Here 11 crystals of space group P3m1 that contain tin are set side by side by their density, lattice parameter a and Fermi velocity. Every value was computed with PBEsol using VASP.

```
crystal	density (g/cm³)	a (Å)	mean Fermi velocity (×10⁵ m/s)
MnSnBiN	7.764	3.347	3.64
AgSn	8.811	3.180	10.98
MnSnSbN	6.385	3.505	3.51
MoGeSnC	6.909	3.428	4.05
CuAg2Sn	9.400	3.034	9.44
CuPdSnBi	10.177	4.205	9.51
MnSnPN	5.655	3.321	3.08
GeSnPb2	7.763	3.987	7.51
MnSnAsN	6.140	3.406	2.91
TiGeSnC	5.721	3.382	2.75
ZnCdNiSn	7.939	4.216	7.65
```

There is a general trend linking the two properties. Crystals whose density is higher mostly have a Fermi velocity that is higher too. The comparison between MnSnBiN and MoGeSnC breaks the pattern. The density is 7.764 g/cm³ for MnSnBiN and 6.909 g/cm³ for MoGeSnC, but the Fermi velocity of MnSnBiN, 3.64 ×10⁵ m/s, is lower than the 4.05 ×10⁵ m/s found for MoGeSnC. A mean Fermi velocity of 3.29 ×10⁵ m/s for the 4 crystals that contain manganese stands against 7.41 ×10⁵ m/s for all the others.